**Table of crystals of space group Cm with Debye temperature, bulk modulus, minimum optical phonon frequency and maximum zone-centre phonon frequency without LO shift**

What follows is a table of 13 crystals of space group Cm. The Debye temperature, bulk modulus, minimum optical phonon frequency and maximum zone-centre phonon frequency without LO shift in it were calculated at the MACE-MPA-0+D3(BJ) level with MACE 0.3.16.

```
crystal      elastic Debye temperature (K)  bulk modulus (GPa)  min. optical phonon at Γ (cm⁻¹)  max. phonon at Γ, no LO shift (cm⁻¹)
InCdAgSe3                            146.5                46.2                            22.72                                   210
Li3TaNb2O9                           347.4               140.7                            26.61                                   904
InSb3Te4Se2                          157.8                33.0                            40.56                                   181
YSc4In2N7                            654.8               182.5                           102.63                                   598
Zn3Cd5Se8                            188.2                50.5                            24.74                                   222
AlGa3In2N6                           524.5               153.4                            86.57                                   705
KLaC2O6                              314.6                31.5                            75.25                                  1603
Sc2HfSiO7                            428.2               121.0                            87.18                                   987
ScAl2InS6                            338.4                61.2                            45.92                                   428
LiSbSe2                              221.2                38.8                            57.94                                   201
MgZn3Cd2O6                           317.9               115.5                            51.34                                   535
CdSn5O6                              209.3                49.6                            44.13                                   455
Mg2Zn3CdO6                           378.6               121.8                            62.12                                   567
```

If you sort by bulk modulus, YSc4In2N7 comes out on top with 182.5 GPa and KLaC2O6 at the bottom with 31.5 GPa. There is a general tendency for the bulk modulus to be higher when the Debye temperature is higher, but it is a tendency, not a strict rule.

Compare KLaC2O6 with InCdAgSe3. Although KLaC2O6 has the higher Debye temperature, 314.6 K against 146.5 K, its bulk modulus of 31.5 GPa is lower than that of InCdAgSe3, 46.2 GPa. Sc2HfSiO7 and Li3TaNb2O9 are also an exception. The Debye temperature of Sc2HfSiO7 (428.2 K) is higher than that of Li3TaNb2O9 (347.4 K), and still the bulk modulus of Sc2HfSiO7 (121.0 GPa) is lower than the 140.7 GPa of Li3TaNb2O9.